# Volume per atom, transverse speed of sound and maximum zone-centre phonon frequency without LO shift of crystals that contain iron

The volume per atom, transverse speed of sound and maximum zone-centre phonon frequency without LO shift of 18 crystals that contain iron in this table come from EAM calculations in LAMMPS 22 Jul 2025.

```
crystal        structure  volume per atom (Å³)  transverse speed of sound (km/s)  max. phonon at Γ, no LO shift (cm⁻¹)
Fe2CoNi2Pt3         Pmmm                12.219                               1.8                                 264.8
Fe3Ni4Pd2Pt3        Pmm2                12.559                               2.0                                 277.3
FeCoNiPt          P4/mmm                11.863                               2.0                                 295.9
Fe3Co4Ni5           Pmm2                11.168                               2.7                                 310.4
Fe3Co4Pd              Pm                11.700                               2.7                                 324.1
Fe6Co5Pt            Pmmm                11.415                               2.7                                 316.9
FePt3         Cu3Au type                13.920                               2.0                                 202.5
FeCo2Pt             Pmm2                11.601                               1.8                                 303.4
Fe5Co4Ni          P4/mmm                11.404                               2.7                                 285.8
Fe3NiPdPt           Pmm2                12.456                               2.0                                 262.0
Fe7Pt              Im-3m                11.527                               2.9                                 327.9
FeCoNiPt            P4mm                11.847                               1.9                                 295.6
FeCoPd2             Pmmm                13.245                               2.4                                 251.8
Fe2CoPd3            Amm2                13.277                               2.1                                 238.4
Fe4Ni2PdPt          Pmm2                12.088                               2.1                                 266.4
Fe2CoPd              R3m                12.519                               2.3                                 270.9
FeCoNi2            P-3m1                11.103                               2.7                                 309.8
FeNi2Pd             Pmm2                12.229                               2.3                                 277.0
```

The volume per atom and the maximum zone-centre phonon frequency without LO shift tend to move in opposite directions: a larger volume per atom mostly comes with a lower maximum zone-centre phonon frequency without LO shift. Compare Fe3Ni4Pd2Pt3 and Fe2CoNi2Pt3: the volume per atom is larger for Fe3Ni4Pd2Pt3 (12.559 Å³, against 12.219 Å³), but the maximum zone-centre phonon frequency without LO shift is higher (277.3 cm⁻¹, against 264.8 cm⁻¹). The maximum zone-centre phonon frequency without LO shift is highest for Fe7Pt, at 327.9 cm⁻¹, and lowest for FePt3, at 202.5 cm⁻¹.